### Calculated surface energy and mean nearest-neighbour distance of films with (100) faces

We report here the surface energy and mean nearest-neighbour distance of 11 films with (100) faces, each calculated with EAM in LAMMPS.

| crystal | crystal structure | film | surface energy (J/m²) | mean nearest-neighbour distance (Å) |
|---|---|---|---|---|
| Ni3Mo(100) | Pmmn | 6.4 Å | 1.602 | 2.40 |
| Fe2Ni5(100) | C2/m | 5.0 Å | 1.987 | 2.42 |
| FeNi3(100) | Pmmn | 6.0 Å | 1.573 | 2.43 |
| Fe3Co2Ni(100) | Cmmm | 3.9 Å | 1.694 | 2.43 |
| FeCo4(100) | C2/m | 7.1 Å | 2.189 | 2.45 |
| NiCu2(100) | C2/m | 11.4 Å | 2.594 | 2.51 |
| AlCu(100) | C2/m | 11.3 Å | 1.368 | 2.54 |
| AgPd3(100) | I4/mmm | 3.9 Å | 1.454 | 2.70 |
| W2Mo(100) | C2/m | 4.8 Å | 2.681 | 2.73 |
| TaW(100) | Cmmm | 11.1 Å | 2.648 | 2.76 |
| Ag(100) | C2/m | 7.3 Å | 1.083 | 2.82 |

The mean nearest-neighbour distance and the surface energy do not appear to be related in any systematic way here. Of all entries, W2Mo(100) has the highest surface energy (2.681 J/m²) and Ag(100) the lowest (1.083 J/m²).